## Computed maximum zone-centre phonon frequency without LO shift, bulk modulus, elastic constant C33 and longitudinal speed of sound across crystals that contain lithium

Calculations with SevenNet-0+D3(BJ), carried out in SevenNet, give the maximum zone-centre phonon frequency without LO shift, bulk modulus, elastic constant C33 and longitudinal speed of sound of the 14 crystals that contain lithium listed below.

```json
[
  {"crystal": "KNa4LiSb2", "structure": "R-3m", "max. phonon at Γ, no LO shift (cm⁻¹)": 386.8, "bulk modulus (GPa)": 20.36, "C33 (GPa)": 28, "longitudinal speed of sound (km/s)": 3.4},
  {"crystal": "Li3Cl2F", "structure": "I4/mmm", "max. phonon at Γ, no LO shift (cm⁻¹)": 484.9, "bulk modulus (GPa)": 33.66, "C33 (GPa)": 49, "longitudinal speed of sound (km/s)": 5.5},
  {"crystal": "BaLiGaF6", "structure": "P-31c", "max. phonon at Γ, no LO shift (cm⁻¹)": 530.4, "bulk modulus (GPa)": 49.39, "C33 (GPa)": 79, "longitudinal speed of sound (km/s)": 4.4},
  {"crystal": "LiBiO3", "structure": "R-3", "max. phonon at Γ, no LO shift (cm⁻¹)": 538.2, "bulk modulus (GPa)": 71.00, "C33 (GPa)": 94, "longitudinal speed of sound (km/s)": 3.8},
  {"crystal": "LiBS2", "structure": "I-42d", "max. phonon at Γ, no LO shift (cm⁻¹)": 585.7, "bulk modulus (GPa)": 64.15, "C33 (GPa)": 59, "longitudinal speed of sound (km/s)": 6.3},
  {"crystal": "LiInO2", "structure": "P4_12_12", "max. phonon at Γ, no LO shift (cm⁻¹)": 601.9, "bulk modulus (GPa)": 67.23, "C33 (GPa)": 111, "longitudinal speed of sound (km/s)": 4.5},
  {"crystal": "KLiBi2O6", "structure": "R3", "max. phonon at Γ, no LO shift (cm⁻¹)": 629.5, "bulk modulus (GPa)": 85.07, "C33 (GPa)": 141, "longitudinal speed of sound (km/s)": 4.7},
  {"crystal": "Li8GeO6", "structure": "R-3", "max. phonon at Γ, no LO shift (cm⁻¹)": 666.6, "bulk modulus (GPa)": 111.42, "C33 (GPa)": 193, "longitudinal speed of sound (km/s)": 7.9},
  {"crystal": "LiTi2BiO6", "structure": "P4/mmm", "max. phonon at Γ, no LO shift (cm⁻¹)": 778.6, "bulk modulus (GPa)": 185.04, "C33 (GPa)": 301, "longitudinal speed of sound (km/s)": 6.9},
  {"crystal": "LiTaO2", "structure": "P6_3/mmc", "max. phonon at Γ, no LO shift (cm⁻¹)": 784.1, "bulk modulus (GPa)": 180.67, "C33 (GPa)": 255, "longitudinal speed of sound (km/s)": 5.1},
  {"crystal": "LiSn2BiO6", "structure": "P4/mmm", "max. phonon at Γ, no LO shift (cm⁻¹)": 811.9, "bulk modulus (GPa)": 159.02, "C33 (GPa)": 317, "longitudinal speed of sound (km/s)": 6.1},
  {"crystal": "LiNbO3", "structure": "R3c", "max. phonon at Γ, no LO shift (cm⁻¹)": 847.4, "bulk modulus (GPa)": 103.94, "C33 (GPa)": 193, "longitudinal speed of sound (km/s)": 6.1},
  {"crystal": "LiTa2AuO6", "structure": "R3", "max. phonon at Γ, no LO shift (cm⁻¹)": 897.5, "bulk modulus (GPa)": 115.70, "C33 (GPa)": 205, "longitudinal speed of sound (km/s)": 4.0},
  {"crystal": "NaLiTa2O6", "structure": "R3", "max. phonon at Γ, no LO shift (cm⁻¹)": 917.6, "bulk modulus (GPa)": 116.52, "C33 (GPa)": 219, "longitudinal speed of sound (km/s)": 5.4}
]
```

NaLiTa2O6 has the highest maximum zone-centre phonon frequency without LO shift in the table, 917.6 cm⁻¹, and KNa4LiSb2 the lowest maximum zone-centre phonon frequency without LO shift, 386.8 cm⁻¹. A tendency can be seen for the maximum zone-centre phonon frequency without LO shift to be higher in crystals whose elastic constant C33 is higher. For LiTi2BiO6 and LiNbO3 the tendency does not hold. With 301 GPa, the elastic constant C33 of LiTi2BiO6 is higher than the 193 GPa of LiNbO3, yet its maximum zone-centre phonon frequency without LO shift, 778.6 cm⁻¹, is lower than 847.4 cm⁻¹. Taken on their own, the 10 crystals that contain oxygen give a mean maximum zone-centre phonon frequency without LO shift of 747.3 cm⁻¹, against 496.9 cm⁻¹ for the rest.